### The electron affinity and mean nearest-neighbour distance of films that contain germanium

This table collects the electron affinity and mean nearest-neighbour distance of 10 films that contain germanium. Each value was calculated in GPAW 26.7.0 with PBEsol.

```
crystal	crystal structure	film	electron affinity (eV)	mean nearest-neighbour distance (Å)
GeO2(001)	rutile	8.7 Å	6.44	1.8315
In2Ge2O7(110)	C2/m	15.7 Å	5.81	1.8388
Ge3N4(0001)	–	8 Å, N at the surface	5.24	1.8121
Si3GeBr(010)	–	13 Å, H-capped, Br at the surface	4.86	2.3220
MgGeO3(100)	C2/m	16.0 Å	4.52	1.8731
SnGeSiC(11-20)	R3m	7.5 Å	4.43	2.0520
MgGeAs2(110)	I-42d	8.4 Å	4.38	2.4468
Ge2SnSe3(11-20)	P3m1	6.0 Å	4.20	2.5288
Mg2Ge(111)	antifluorite	14.7 Å	2.93	2.7288
BaMgGe(100)	P4/nmm	4.6 Å	1.81	2.8524
```

The table shows a tendency for the electron affinity to be smaller in crystals whose mean nearest-neighbour distance is larger. GeO2(001) and Ge3N4(0001) run against this tendency. GeO2(001) has the larger mean nearest-neighbour distance of the two (1.8315 Å and 1.8121 Å), while its electron affinity is larger (6.44 eV and 5.24 eV).